Calculated density of states near the Fermi level and formation energy for crystals that contain molybdenum

Calculated with LDA in SIESTA, the density of states near the Fermi level and formation energy of 13 crystals that contain molybdenum are listed here.

| crystal | DOS within 0.2 eV of the Fermi level (states/eV per atom) | formation energy (eV/atom) |
|---|---|---|
| WMo2 (Fmmm) | 0.6 | 0.00 |
| Mo2AlC (P-6m2) | 0.6 | −0.13 |
| Nb3Mo (Fm-3m) | 1.0 | −0.07 |
| MoPbSe2S2 (Cm) | 0.4 | −0.40 |
| ReMoO6 (P4/mmm) | 0.2 | −2.18 |
| Nb2MoCN2 (P-6m2) | 0.3 | −1.08 |
| NbCoMo (Ima2) | 1.1 | −0.12 |
| WMoAs2I2 (P-6m2) | 0.8 | 0.15 |
| Ru2MoSi6 (I4/mmm) | 0.5 | −0.41 |
| HfTiMo2N2 (Pm) | 0.4 | −1.32 |
| CoRuMo4 (R-3m) | 1.4 | 0.71 |
| TiAlMoC (P-3m1) | 0.3 | −0.54 |
| Ti2Nb2MoC5 (R-3m) | 0.3 | −0.67 |

At the ends of the density of states near the Fermi level range stand ReMoO6, with 0.2 states/eV per atom, and CoRuMo4, with 1.4 states/eV per atom. Where the density of states near the Fermi level is higher, the formation energy is mostly higher too. An exception is HfTiMo2N2. Its density of states near the Fermi level, 0.4 states/eV per atom, is higher than that of TiAlMoC, 0.3 states/eV per atom, but its formation energy, −1.32 eV/atom, is lower than the −0.54 eV/atom of TiAlMoC. The 3 crystals that contain titanium have a mean density of states near the Fermi level of 0.3 states/eV per atom, the others one of 0.7 states/eV per atom.